### Calculated elastic constant C44, density and Debye temperature of crystals that contain hydrogen

This entry gives the calculated elastic constant C44, density and Debye temperature for 8 crystals that contain hydrogen, obtained with LDA in VASP.

```
crystal,C44 (GPa),density (g/cm³),elastic Debye temperature (K)
LiH (rock salt),51.5,0.9,1238.15
MgH2 (rutile),38.3,1.5,734.16
AlH3 (R-3c),60.5,1.6,915.71
KH (rock salt),10.4,1.6,334.66
CaMgFeH6 (F-43m),49.2,3.0,711.69
BaH2 (fluorite),20.0,3.9,261.16
YH2 (fluorite),72.7,4.5,510.74
LaH2 (fluorite),47.5,5.4,332.76
```

A higher Debye temperature generally goes along with a lower density in this table, although the trend is not strict. One exception involves CaMgFeH6 and KH. The Debye temperature of CaMgFeH6 (711.69 K) exceeds that of KH (334.66 K), while its density (3.0 g/cm³) is higher than that of KH (1.6 g/cm³). At 1238.15 K, the Debye temperature of LiH is the highest in the table. The lowest Debye temperature belongs to BaH2, with 261.16 K.